This table records the calculated band gap, density and mean nearest-neighbour distance for 9 crystals of space group P-1. All calculations were done with PBEsol in VASP.

```
crystal        band gap (eV)  density (g/cm³)  mean nearest-neighbour distance (Å)
Pt2Te3Se                0.00             10.2                                2.620
Pd2PtSnTe4              0.00              9.0                                2.629
Sb4S5O5                 0.00              3.9                                2.154
AgPbF6                  0.00              5.4                                2.068
MnP4                    0.44              4.2                                2.198
AlCuPt2F12              0.73              5.9                                1.891
AlAuPt2F12              0.89              6.6                                1.903
Sc6Al4GaInN12           1.04              4.9                                2.113
AlAgPt2F12              1.41              5.9                                1.897
```

A larger band gap tended to go with a smaller mean nearest-neighbour distance in this set. The tendency did not hold for MnP4 and AgPbF6. Although the band gap of MnP4 was larger (0.44 eV, compared with 0.00 eV), its mean nearest-neighbour distance came out larger (2.198 Å, compared with 2.068 Å). Another exception was found for Sc6Al4GaInN12 and AlCuPt2F12. Although the band gap of Sc6Al4GaInN12 was larger (1.04 eV, compared with 0.73 eV for AlCuPt2F12), its mean nearest-neighbour distance of 2.113 Å was larger than the 1.891 Å of AlCuPt2F12. Splitting the table gave a mean band gap of 1.02 eV for the 4 crystals that contain aluminium and of 0.09 eV for the rest. Along AlCuPt2F12 0.73 eV, AlAgPt2F12 1.41 eV, AlAuPt2F12 0.89 eV, where only one element changed, going down its group, the band gap showed no steady rise or fall.

We expected the PBEsol band gaps to fall short of measured values, as they usually do.